### Crystals that contain magnesium: calculated band gaps

I calculated the band gaps of 8 crystals that contain magnesium with HSEsol in the unnamed code and list the results in the table below. Before these calculations, I relaxed the crystal structures with a different method, r2SCAN. The column of mean atomic masses reflects only the composition given by each formula, not the calculations.

| crystal | structure | mean atomic mass (u) | band gap (eV) |
|---|---|---|---|
| Ca2MgTe3 | Cc | 81.21 | 3.5 |
| Ca2MgSe3 | Cc | 56.90 | 3.7 |
| MgCu2SnS4 | I-4 | 49.79 | 1.4 |
| Ca2MgS3 | Cc | 33.44 | 4.4 |
| MgSc2N | P6_3/mmc | 32.06 | 0.0 |
| MgTiO3 | R-3 | 24.03 | 5.3 |
| MgSiO3 | P2_1/c | 20.08 | 6.6 |
| MgB2 | P6/mmm | 15.31 | 0.0 |

No consistent trend links the band gap to the mean atomic mass among these crystals. The series Ca2MgS3 4.4 eV, Ca2MgSe3 3.7 eV, Ca2MgTe3 3.5 eV shows a steady decline in band gap from one member to the next.